## Computed formation energy and maximum atomic spin moment of crystals of space group R3 that contain oxygen

This table collects calculated formation energy and maximum atomic spin moment for 13 crystals of space group R3 that contain oxygen. The calculations used PBE+U and were carried out in VASP 6.6.1.

```
crystal      formation energy (eV/atom)  max. spin moment of an atom (μB)
Mn2AlReO6                        -2.267                              4.59
Mn3SO6                           -1.692                              4.61
VAg7O6                           -0.720                              0.00
ZnNiSn2O6                        -1.824                              1.80
ScNi2SbO6                        -2.187                              1.77
Cd3Ni3B4O12                      -1.982                              1.81
Co3Hg3B4O12                      -1.787                              2.72
GaNi2BiO6                        -1.515                              1.77
MnNi2BiO6                        -1.440                              3.13
NaGdNi6O8                        -1.385                              6.83
ScNbMn2O6                        -2.877                              4.59
MnCrSb2O6                        -1.844                              4.12
FeNi2ReO6                        -1.555                              4.16
```

Sorting by formation energy does not produce any recognizable order in the maximum atomic spin moment.